Below are 8 crystals that contain oxygen. We calculated their band gap, bulk modulus and mean nearest-neighbour distance with LDA, using the unnamed plane-wave code. The column with mean atomic mass is not a result of the calculations. It follows directly from the formula.

| crystal | mean atomic mass (u) | band gap (eV) | bulk modulus (GPa) | mean nearest-neighbour distance (Å) |
|---|---|---|---|---|
| BaLaTi2O6 (Fm-3m) | 46.80 | 0.0 | 207.4 | 2.113 |
| BaCaTiRuO6 (Pmmm) | 42.23 | 0.0 | 208.6 | 2.075 |
| CrAuO2 (C2/m) | 70.24 | 0.3 | 196.5 | 1.982 |
| LaScTaNbO8 (C2) | 48.81 | 3.4 | 167.2 | 1.951 |
| MoO3 (ReO3 type) | 35.99 | 0.0 | 238.1 | 1.882 |
| ReMoO6 (P4/mnc) | 47.27 | 0.0 | 111.5 | 1.859 |
| TcO3 (ReO3 type) | 36.25 | 0.0 | 247.4 | 1.852 |
| Rb3TaO8 (I-42m) | 47.11 | 3.4 | 43.5 | 1.827 |

TcO3 has the highest bulk modulus in the table, with 247.4 GPa. Rb3TaO8 has the lowest bulk modulus, with 43.5 GPa. As a rule, a higher bulk modulus comes with a lower mean atomic mass. There may be exceptions. Take CrAuO2 and Rb3TaO8. The bulk modulus of CrAuO2 is higher (196.5 GPa vs. 43.5 GPa), but its mean atomic mass is higher (70.24 u vs. 47.11 u). This goes against the trend.